### Crystals that contain sodium: Grüneisen parameter and volume per atom

For 8 crystals that contain sodium we calculated the Grüneisen parameter and volume per atom with PBEsol, using VASP, and the results are collected in the following table. Unlike the other columns, the mean atomic mass is not calculated here but taken from the formula.

| crystal | structure | mean atomic mass (u) | Grüneisen parameter at 300 K | volume per atom (Å³) |
|---|---|---|---|---|
| NaGaSe2 | R-3m | 62.66 | 1.556 | 21.37 |
| NaO | Immm | 19.49 | 1.495 | 13.12 |
| Na4HF3 | Pm-3m | 18.75 | 1.521 | 12.64 |
| NaPb | P4/mmm | 115.09 | 1.712 | 27.47 |
| NaMg5 | P-62m | 24.09 | 1.449 | 23.84 |
| Na2IBr | P4/mmm | 63.20 | 1.916 | 29.50 |
| Na2LiY3S6 | C2/m | 42.67 | 1.695 | 21.33 |
| NaTaN2 | R-3m | 57.99 | 2.441 | 11.82 |

- Crystals with a higher mean atomic mass mostly have a larger Grüneisen parameter as well.
- Not every pair fits. NaPb has a mean atomic mass of 115.09 u and NaTaN2 one of 57.99 u, so the mean atomic mass of NaPb is higher, but the Grüneisen parameter of NaPb is smaller: 1.712, compared with 2.441 for NaTaN2.
- Likewise, NaMg5 has a higher mean atomic mass than Na4HF3 (24.09 u and 18.75 u, respectively), while its Grüneisen parameter is smaller (1.449 against 1.521).
- The Grüneisen parameter spans from 1.449 for NaMg5 to 2.441 for NaTaN2.